This table collects calculated formation energy, volume per atom and minimum direct gap for 14 crystals of space group P4mm. The method throughout is PBE+D3(BJ), and the program is VASP 6.6.1.

```
crystal    formation energy (eV/atom)  volume per atom (Å³)  minimum direct gap (eV)
KYTaInO6                        −2.56                  13.5                     2.70
TiBeBi2O6                       −2.02                  12.0                     2.30
Ca2CdSnF8                       −2.93                  15.1                     3.27
ZrPbI2O2                        −1.92                  23.2                     2.02
Li2Be2SeC                       −0.36                  10.6                     1.85
ZnCdSnO3                        −1.06                  14.2                     0.94
MgGeO3                          −1.94                  11.4                     2.41
LiSbO2                          −1.59                  13.9                     1.56
Ag2ICl                          −0.40                  25.2                     1.34
MgSn5O6                         −1.51                  17.3                     1.55
TlSbO2                          −1.07                  18.6                     1.63
KYScTaO6                        −3.10                  13.0                     2.50
Ca2H2BrCl                       −1.58                  17.5                     3.99
TiZnBi2O6                       −1.84                  13.6                     2.29
```

Broadly, the minimum direct gap moves against the formation energy: a higher formation energy mostly goes with a smaller minimum direct gap. Compare Ca2H2BrCl with TiBeBi2O6: the formation energy of Ca2H2BrCl is higher (−1.58 eV/atom against −2.02 eV/atom), while its minimum direct gap is larger (3.99 eV against 2.30 eV). This runs against the tendency. Among these crystals the formation energy is highest for Li2Be2SeC and lowest for KYScTaO6, with values of −0.36 eV/atom and −3.10 eV/atom.